**Crystals that contain oxygen, effective electron mass and band gap**

Calculated effective electron mass and band gap for 8 crystals that contain oxygen (r2SCAN, GPAW 26.7.0). Before these runs the structures were relaxed with a different method, LDA. The mean atomic mass is not a calculated result but follows from the formula.

```
crystal       structure  electron mass (mₑ)  mean atomic mass (u)  band gap (eV)
Mg2TiGeO6            R3               1.594                 26.51            3.9
LuYO3              P3m1               0.795                 62.37            4.8
HfGeO4            I-4m2               0.521                 52.52            3.8
MgSiO3              R-3               0.411                 20.08            7.4
CsKO       half-Heusler               0.381                 62.67            2.4
MgGeO3              R-3               0.366                 28.99            5.0
AlGaO3              R3c               0.361                 28.94            5.0
MgSnO3              R-3               0.329                 38.20            3.7
```

MgSiO3 has the largest band gap, at 7.4 eV. CsKO has the smallest, at 2.4 eV. Most crystals with a larger band gap have a lower mean atomic mass, but the trend is not strict.

The trend fails for LuYO3 and MgSnO3. Although the band gap of LuYO3 is larger (4.8 eV, against 3.7 eV), its mean atomic mass is higher, at 62.37 u against 38.20 u. Replacing one element by the next one down its group lowers the band gap each time: MgSiO3 7.4 eV, MgGeO3 5.0 eV, MgSnO3 3.7 eV.